### Results for films that contain gallium: band gap, surface energy and work function

Below are the band gap, surface energy and work function of 8 films that contain gallium. All values were calculated with PBEsol using GPAW 26.7.0.

| crystal | crystal structure | film | band gap (eV) | surface energy (J/m²) | work function (eV) |
|---|---|---|---|---|---|
| AlGaAu(110) | half-Heusler | 8.5 Å | 0.000 | 1.1 | 4.7 |
| Al2GaNi2(11-20) | P3m1 | 4.0 Å | 0.000 | 1.8 | 4.7 |
| GaPd2(001) | Pnma | 11.7 Å | 0.000 | 1.7 | 4.6 |
| TiGa(101) | P4/mmm | 9.1 Å | 0.000 | 1.8 | 4.4 |
| HfTiGa2As2(100) | C2 | 4.4 Å | 0.000 | 1.0 | 4.2 |
| GaSb(100) | I-4m2 | 16.4 Å | 0.000 | 0.5 | 4.2 |
| Al2GaInTe3Se(010) | Immm | 5.8 Å | 0.000 | 0.2 | 4.1 |
| Mg4GaBi(11-20) | R-3m | 9.3 Å | 0.000 | 0.6 | 3.7 |

The table shows a tendency for a higher surface energy to go along with a larger work function. TiGa(101) and AlGaAu(110) go against this tendency. The surface energy of TiGa(101) is higher (1.8 J/m² against 1.1 J/m²), but its work function is smaller (4.4 eV against 4.7 eV).